# Maximum atomic spin moment and gap between filled and empty levels computed for a set of cobalt-doped crystals

Below are calculated maximum atomic spin moment and gap between filled and empty levels for 9 cobalt-doped crystals. The method throughout is HSE06, and the code is VASP. The atomic positions and cell shapes used here were obtained earlier with r2SCAN.

```json
[
  {"crystal": "MgMnCr4Se8", "crystal structure": "F-43m", "defect": "Co-doped, cell of 28 atoms", "max. spin moment of an atom (μB)": 4.443, "gap between filled and empty levels (eV)": 0.91},
  {"crystal": "GaN", "crystal structure": "zinc blende", "defect": "Co-doped, cell of 32 atoms", "max. spin moment of an atom (μB)": 2.924, "gap between filled and empty levels (eV)": 1.12},
  {"crystal": "AlCuTeS", "crystal structure": "I2_12_12_1", "defect": "Co-doped, cell of 32 atoms", "max. spin moment of an atom (μB)": 2.415, "gap between filled and empty levels (eV)": 0.00},
  {"crystal": "Bi2SeO2", "crystal structure": "I4/mmm", "defect": "Co-doped, cell of 25 atoms", "max. spin moment of an atom (μB)": 1.898, "gap between filled and empty levels (eV)": 1.17},
  {"crystal": "Be2GaCuSe4", "crystal structure": "I-42m", "defect": "Co-doped, cell of 32 atoms", "max. spin moment of an atom (μB)": 1.884, "gap between filled and empty levels (eV)": 1.34},
  {"crystal": "Ba6Ni5O15", "crystal structure": "R32", "defect": "Co-doped, cell of 26 atoms", "max. spin moment of an atom (μB)": 1.884, "gap between filled and empty levels (eV)": 1.73},
  {"crystal": "CdGeP2", "crystal structure": "I-42d", "defect": "Co-doped, cell of 32 atoms", "max. spin moment of an atom (μB)": 1.590, "gap between filled and empty levels (eV)": 0.00},
  {"crystal": "Si", "crystal structure": "diamond", "defect": "Co-doped, cell of 32 atoms", "max. spin moment of an atom (μB)": 1.535, "gap between filled and empty levels (eV)": 0.00},
  {"crystal": "SnO2", "crystal structure": "P4_2/mnm", "defect": "Co-doped, cell of 24 atoms", "max. spin moment of an atom (μB)": 1.142, "gap between filled and empty levels (eV)": 1.54}
]
```

Knowing the maximum atomic spin moment of a crystal here does not tell you much about its gap between filled and empty levels. The 3 crystals that contain oxygen have a mean gap between filled and empty levels of 1.48 eV. The others average 0.56 eV.